Arsenic-doped crystals: distance to the site's neighbours and change in volume per atom

The table lists distance to the site's neighbours and change in volume per atom for 10 arsenic-doped crystals. All values were calculated with PBE in Quantum ESPRESSO.

```
crystal	crystal structure	defect	mean distance to neighbours (Å)	change in volume (%)
Pb2SeS	Pmmn	As-doped, cell of 32 atoms	2.999	-1.19
CdS	wurtzite	As-doped, cell of 36 atoms	2.632	0.74
AlGa5N6	P3m1	As-doped, cell of 36 atoms	2.304	4.36
TaSiC2	P6_3mc	As-doped, cell of 32 atoms	2.449	2.99
Zn3Se2S	P3m1	As-doped, cell of 24 atoms	2.431	-0.28
RhSi	P2_13	As-doped, cell of 32 atoms	2.567	0.92
BaSi2	Pnma	As-doped, cell of 24 atoms	2.503	-0.36
Cd3TeSeS	Cm	As-doped, cell of 24 atoms	2.626	-2.17
Cd3Hg2Te5	R3m	As-doped, cell of 30 atoms	2.628	-1.86
Ba2ZrPbO6	P4/mmm	As-doped, cell of 40 atoms	2.446	4.34
```

The largest change in volume per atom in the table belongs to As-doped AlGa5N6, at 4.36 %, and the smallest to As-doped Cd3TeSeS, at −2.17 %. On the whole, distance to the site's neighbours runs against change in volume per atom: where the change in volume per atom is larger, the distance to the site's neighbours tends to be smaller. The trend does not hold for As-doped Pb2SeS and As-doped Cd3TeSeS. Although the change in volume per atom of As-doped Pb2SeS is larger (−1.19 % versus −2.17 %), its distance to the site's neighbours is larger (2.999 Å versus 2.626 Å). Likewise, As-doped CdS has a larger change in volume per atom than As-doped BaSi2, 0.74 % compared with −0.36 %, while its distance to the site's neighbours is larger, with 2.632 Å for As-doped CdS and 2.503 Å for As-doped BaSi2. A mean change in volume per atom of −1.21 % holds for the 3 crystals that contain selenium, against 1.59 % for the rest.